# Table of mean nearest-neighbour distance, elastic constant C44 and Young's modulus for crystals of two elements

The mean nearest-neighbour distance, elastic constant C44 and Young's modulus given here for 9 crystals of two elements are calculated values, obtained with TPSS in VASP.

| crystal | structure | mean nearest-neighbour distance (Å) | C44 (GPa) | Young's modulus (GPa) |
|---|---|---|---|---|
| MgO | rock salt | 2.11 | 145 | 298 |
| AlN | zinc blende | 1.90 | 183 | 303 |
| SnTe | rock salt | 3.19 | 15 | 68 |
| AlSb | wurtzite | 2.69 | 24 | 73 |
| NaBr | rock salt | 3.01 | 9 | 28 |
| GaAs | zinc blende | 2.47 | 53 | 103 |
| MgAg3 | Cu3Au type | 2.91 | 53 | 90 |
| BaI2 | fluorite | 3.61 | 5 | 20 |
| AlAs | wurtzite | 2.47 | 33 | 100 |

A general tendency is observed for the elastic constant C44 and the Young's modulus to rise together. The tendency is not followed by MgAg3 and AlAs. Although the elastic constant C44 of MgAg3 is higher (53 GPa against 33 GPa), its Young's modulus is lower than that of AlAs (90 GPa against 100 GPa). Among the crystals listed, AlN has the highest Young's modulus, at 303 GPa, and BaI2 the lowest, at 20 GPa.